### Bulk modulus, elastic constant C11, minimum optical phonon frequency and elastic constant C44 of crystals of two elements

I calculated bulk modulus, elastic constant C11, minimum optical phonon frequency and elastic constant C44 for 17 crystals of two elements with PET-OMat-S, using UPET 0.3.1. The results are collected in the table below.

| crystal | structure | bulk modulus (GPa) | C11 (GPa) | min. optical phonon at Γ (cm⁻¹) | C44 (GPa) |
|---|---|---|---|---|---|
| Sn5Bi | R-3m | 34 | 40.1 | 37 | 20 |
| Ge3Pb | P3m1 | 44 | 74.3 | 22 | 21 |
| Ga3Ge2 | P4/mbm | 51 | 81.6 | 40 | 19 |
| NiSe | NiAs type | 110 | 151.8 | 101 | 23 |
| Al2Co | CdI2 type | 116 | 179.9 | 163 | 47 |
| MnCo7 | P4/mmm | 118 | 179.9 | 141 | 119 |
| NiAg | P4/mmm | 132 | 204.9 | 158 | 74 |
| Al2Pt | I4/mmm | 144 | 166.4 | 147 | 75 |
| Au5Pd3 | P4mm | 149 | 179.5 | 33 | 45 |
| Cu4Pt | R-3m | 160 | 270.7 | 54 | 50 |
| Fe3Pd | Fm-3m | 166 | 188.1 | 194 | 85 |
| Ni7Sb | Fm-3m | 178 | 232.9 | 98 | 91 |
| TaCo7 | P4/mmm | 190 | 280.4 | 123 | 143 |
| Co7Ir3 | P3m1 | 196 | 376.5 | 38 | 91 |
| OsO3 | ReO3 type | 226 | 563.0 | 321 | 69 |
| TaMo2 | P4/mmm | 233 | 390.0 | 77 | 68 |
| WN | NiAs type | 382 | 557.9 | 106 | 158 |

Of all the crystals, OsO3 has the highest elastic constant C11, at 563.0 GPa, and Sn5Bi has the lowest, at 40.1 GPa. Crystals with a higher bulk modulus mostly have a higher elastic constant C11 as well. This does not hold for Al2Pt and Al2Co. Although Al2Pt has the higher bulk modulus (144 GPa against 116 GPa), its elastic constant C11 of 166.4 GPa is lower than that of Al2Co, 179.9 GPa. Comparing Au5Pd3 with NiAg gives another exception. Au5Pd3 has the higher bulk modulus, 149 GPa compared with 132 GPa. Its elastic constant C11, however, is lower, with 179.5 GPa for Au5Pd3 and 204.9 GPa for NiAg.